# Films with (10-10) faces: calculated density of states near the Fermi level and surface energy

The table lists the density of states near the Fermi level and surface energy of 10 films with (10-10) faces, as calculated with PBEsol in VASP.

| crystal | crystal structure | film | DOS within 0.2 eV of the Fermi level (states/eV per atom) | surface energy (J/m²) |
|---|---|---|---|---|
| Nb6C5N(10-10) | P-31m | 4.6 Å | 0.9 | 3.624 |
| AlNi(10-10) | R-3m | 5.5 Å | 0.7 | 1.864 |
| Mg2Pb(10-10) | CdI2 type | 5.9 Å | 0.3 | 0.577 |
| NiTe(10-10) | NiAs type | 13.8 Å | 0.6 | 0.629 |
| HfRe2(10-10) | P6_3/mmc | 4.5 Å | 1.5 | 3.290 |
| Cu(10-10) | hcp | 10.9 Å | 0.4 | 1.686 |
| Ti2Ga(10-10) | P6_3/mmc | 7.8 Å | 1.6 | 2.346 |
| CoPt(10-10) | R-3m | 4.6 Å | 1.3 | 2.255 |
| CoPd(10-10) | R-3m | 3.8 Å | 1.4 | 2.100 |
| MoN(10-10) | NiAs type | 7.5 Å | 0.9 | 1.696 |

The lowest density of states near the Fermi level was calculated for Mg2Pb(10-10) and the highest for Ti2Ga(10-10), with values of 0.3 states/eV per atom and 1.6 states/eV per atom respectively. Where the density of states near the Fermi level is higher, the surface energy is mostly higher too. Against the trend, a higher density of states near the Fermi level is found for CoPd(10-10) than for Nb6C5N(10-10) (1.4 states/eV per atom and 0.9 states/eV per atom), whereas the surface energy of CoPd(10-10) is lower: 2.100 J/m², compared with 3.624 J/m².